## Gallium vacancies in crystals that contain nitrogen and their defect formation energy, outward shift of the neighbours and maximum shift of a host atom

For 14 gallium vacancies in crystals that contain nitrogen we compute the defect formation energy, outward shift of the neighbours and maximum shift of a host atom with PET-OMat-S, using UPET, and collect the results in the table below.

```
crystal,crystal structure,defect,defect formation energy (eV),mean outward shift of neighbours (Å),max. shift of a host atom (Å)
GaAl3N4,P-43m,"Ga vacancy, cell of 31 atoms",7.4,0.2,0.15
Ga2B3N5,Cm,"Ga vacancy (site 2 of 2), cell of 29 atoms",4.7,0.0,0.19
AlGa2N3,P3m1,"Ga vacancy (site 2 of 4), cell of 47 atoms",6.8,0.2,0.20
YAlGa4N6,Cm,"Ga vacancy (site 2 of 2), cell of 35 atoms",7.2,0.1,0.23
GaInN2,P3m1,"Ga vacancy (site 2 of 2), cell of 31 atoms",6.2,0.3,0.27
Ga6PN5,P3m1,"Ga vacancy (site 6 of 6), cell of 35 atoms",4.7,0.3,0.30
Ga5InN6,P3m1,"Ga vacancy (site 2 of 5), cell of 35 atoms",6.8,0.3,0.32
AlGa6InN8,P-42m,"Ga vacancy (site 2 of 3), cell of 31 atoms",6.9,0.3,0.32
GaN,wurtzite,"Ga vacancy, +4.5% biaxial strain in the (0001) plane, cell of 35 atoms",5.9,0.3,0.33
Ga2InN3,P3m1,"Ga vacancy (site 1 of 4), cell of 35 atoms",6.6,0.3,0.37
AlGaAsN,P3m1,"Ga vacancy (4-fold site), cell of 31 atoms",0.4,0.4,0.39
Ga4PN3,P3m1,"Ga vacancy (site 2 of 4), cell of 31 atoms",0.8,0.2,0.48
Ga2AsN,P3m1,"Ga vacancy (3-fold site), cell of 35 atoms",1.2,0.5,0.50
Sc2GaN3,P3m1,"Ga vacancy (site 1 of 2), cell of 35 atoms",6.1,0.5,0.60
```

Crystals with a larger outward shift of the neighbours mostly have a larger maximum shift of a host atom as well. Compare the Ga vacancy in GaInN2 with the Ga vacancy in Ga4PN3. The outward shift of the neighbours of the Ga vacancy in GaInN2 is larger (0.3 Å against 0.2 Å), while its maximum shift of a host atom is smaller (0.27 Å against 0.48 Å). The 5 crystals that contain aluminium have a mean maximum shift of a host atom of 0.26 Å, the others one of 0.37 Å.

Throughout, the defects are neutral, and the pure elements serve as the reference for the atoms that are exchanged.